### Table of band gap, ionisation energy and electron affinity for films with (111) faces

The band gap, ionisation energy and electron affinity of 15 films with (111) faces are given in the table. All of them were obtained from calculations with HSE06@PBE in GPAW. The crystal structures themselves had been relaxed beforehand with a different method, PBEsol.

| crystal | crystal structure | film | band gap (eV) | ionisation energy (eV) | electron affinity (eV) |
|---|---|---|---|---|---|
| C(111) | diamond | 6.2 Å, H-capped | 3.67 | 4.430 | 0.8 |
| Li2O(111) | antifluorite | 13.2 Å | 4.32 | 5.213 | 0.9 |
| SrF2(111) | fluorite | 6.6 Å | 8.38 | 9.498 | 1.1 |
| Rb2Se(111) | antifluorite | 9.2 Å | 2.56 | 3.713 | 1.2 |
| Na2O(111) | antifluorite | 19.2 Å | 3.06 | 4.345 | 1.3 |
| Mg2OsH6(111) | Fm-3m | 11.5 Å | 4.56 | 5.960 | 1.4 |
| Li2Te(111) | antifluorite | 14.9 Å | 3.37 | 4.909 | 1.5 |
| SnF2(111) | fluorite | 13.4 Å | 4.56 | 6.282 | 1.7 |
| SrCl2(111) | fluorite | 4.0 Å | 6.37 | 8.217 | 1.9 |
| Cs2HfCl6(111) | Fm-3m | 6.0 Å | 5.93 | 7.829 | 1.9 |
| PbF2(111) | fluorite | 13.6 Å | 5.59 | 7.593 | 2.0 |
| Cs2ZrI6(111) | Fm-3m | 20.0 Å | 3.01 | 6.114 | 3.1 |
| Si(111) | diamond | 12.5 Å, H-capped | 1.60 | 5.100 | 3.5 |
| Cs2TeI6(111) | Fm-3m | 20.1 Å | 1.89 | 6.036 | 4.1 |
| Cs2SnBr6(111) | Fm-3m | 6.2 Å | 2.89 | 7.127 | 4.2 |

SrF2(111) has the largest band gap in the table, at 8.38 eV. The smallest band gap belongs to Si(111), at 1.60 eV. There is a tendency for a higher ionisation energy to go with a larger band gap. It is a tendency, not a strict rule. Compare Cs2TeI6(111) with C(111): the ionisation energy is 6.036 eV for Cs2TeI6(111) and 4.430 eV for C(111), so Cs2TeI6(111) has the higher ionisation energy. Even so, its band gap of 1.89 eV is smaller than the 3.67 eV of C(111). The 3 crystals that contain fluorine have a mean band gap of 6.18 eV, the others one of 3.60 eV.